# Density of states near the Fermi level and Fermi velocity for a set of crystals of two elements

For 9 crystals of two elements, we calculated the density of states near the Fermi level and Fermi velocity with r2SCAN, using VASP 6.6.1, and collect the results in the following table. We did not relax the structures again. They had already been relaxed with PBE. No calculation is needed for the mean atomic mass, which follows from the formula.

| crystal | structure | DOS within 0.2 eV of the Fermi level (states/eV per atom) | mean atomic mass (u) | mean Fermi velocity (×10⁵ m/s) |
|---|---|---|---|---|
| FeN | zinc blende | 0.56 | 34.9 | 4.0 |
| CrNi3 | R-3m | 1.30 | 57.0 | 2.8 |
| FeCo3 | C2/m | 0.69 | 58.2 | 3.9 |
| NbAl | R-3m | 0.67 | 59.9 | 5.0 |
| YSc | R-3m | 1.68 | 66.9 | 2.8 |
| Zr2Au | I4/mmm | 0.44 | 126.5 | 4.5 |
| ScBi | rock salt | 0.15 | 127.0 | 6.2 |
| NaHg2 | P6/mmm | 0.34 | 141.4 | 9.5 |
| TaW | Cmmm | 0.75 | 182.4 | 6.4 |

Looking down the table, one sees that the density of states near the Fermi level mostly runs opposite to the Fermi velocity: crystals with a higher Fermi velocity usually have a lower density of states near the Fermi level. A comparison of TaW with FeN runs against this tendency: TaW has a higher Fermi velocity (6.4 ×10⁵ m/s against 4.0 ×10⁵ m/s), and yet its density of states near the Fermi level, 0.75 states/eV per atom, is higher than the 0.56 states/eV per atom of FeN. At the two ends of the range in density of states near the Fermi level are YSc, with 1.68 states/eV per atom, and ScBi, with 0.15 states/eV per atom.